# Results for crystals of space group I-42d that contain nitrogen: density, mean nearest-neighbour distance, minimum direct gap and lattice parameter c

For 7 crystals of space group I-42d that contain nitrogen, density, mean nearest-neighbour distance, minimum direct gap and lattice parameter c were calculated with LDA in Quantum ESPRESSO and are given in the table.

```
crystal  density (g/cm³)  mean nearest-neighbour distance (Å)  minimum direct gap (eV)  c (Å)
LiPN2              3.021                               1.7382                     4.42   7.25
MgSiN2             3.220                               1.8256                     3.58   7.96
NaPN2              3.227                               1.8184                     4.81   6.97
MgGeN2             4.520                               1.9099                     2.83   8.49
GaAlN2             4.854                               1.8923                     3.08   8.81
CuPN2              5.508                               1.7439                     2.09   7.75
InAlN2             5.697                               1.9487                     1.49   9.13
```

Of the crystals listed, InAlN2 had the largest lattice parameter c, 9.13 Å, and NaPN2 the smallest lattice parameter c, 6.97 Å. A tendency showed between mean nearest-neighbour distance and lattice parameter c: the two mostly rose together. NaPN2 and LiPN2 did not fit the tendency. NaPN2 had the larger mean nearest-neighbour distance, 1.8184 Å against 1.7382 Å, and still the smaller lattice parameter c, 6.97 Å against 7.25 Å. Averaged over the 3 crystals that contain phosphorus, the lattice parameter c was 7.32 Å. For the rest it was 8.60 Å.